## Crystals of space group P-3m1 that contain nitrogen: lattice parameters a

This file covers 7 crystals of space group P-3m1 that contain nitrogen. Their lattice parameters a are results of calculations with PBE+D3(BJ) in VASP, not measured values. Unlike the other columns, the mean atomic mass is obtained from the formula alone.

| crystal | mean atomic mass (u) | a (Å) |
|---|---|---|
| TaBrN | 92 | 3.2080 |
| Mg2PbN2 | 57 | 3.5820 |
| ScAl2N3 | 23 | 3.4787 |
| CaMg2N2 | 23 | 3.5171 |
| Al2B4PN5 | 17 | 2.5178 |
| AlBN2 | 16 | 2.8680 |
| AlB2N3 | 15 | 2.7027 |

Across the table, the mean atomic mass mostly rises with the lattice parameter a, though not in every case. CaMg2N2 and TaBrN run against the tendency: with a lattice parameter a of 3.5171 Å against 3.2080 Å, CaMg2N2 has the larger lattice parameter a, whereas its mean atomic mass, 23 u against 92 u, is lower.